**Calculated effective hole mass and effective electron mass for crystals of space group Cc**

So what's in the table: 12 crystals of space group Cc, with effective hole mass and effective electron mass for each, worked out using PBEsol in VASP.

| crystal | hole mass (mₑ) | electron mass (mₑ) |
|---|---|---|
| Cd2PbS3 | 1.0 | 0.76 |
| Sr2SeSO2 | 1.3 | 0.73 |
| CdAgAsS3 | 0.9 | 0.41 |
| Si3Ge3N8 | 1.4 | 0.38 |
| MgInSiN3 | 1.0 | 0.28 |
| Zn4GeS6 | 0.5 | 0.27 |
| Zn3GaBN4 | 0.9 | 0.26 |
| Zn4SnS6 | 0.4 | 0.26 |
| Zn2Cd2SnTe5 | 0.6 | 0.25 |
| Zn4SiS6 | 0.6 | 0.23 |
| Ga2Se3 | 0.3 | 0.13 |
| AlTlAsP | 0.1 | 0.04 |

The largest effective electron mass in the table belongs to Cd2PbS3, at 0.76 mₑ, and the smallest to AlTlAsP, at 0.04 mₑ. There's a general trend here: the larger the effective hole mass, the larger the effective electron mass, more or less.

Si3Ge3N8 and Cd2PbS3 don't follow the trend. The effective hole mass of Si3Ge3N8 is 1.4 mₑ, that of Cd2PbS3 1.0 mₑ, yet Si3Ge3N8 has the smaller effective electron mass: 0.38 mₑ against 0.76 mₑ. The 6 crystals that contain sulfur have a mean effective electron mass of 0.44 mₑ, the rest 0.22 mₑ.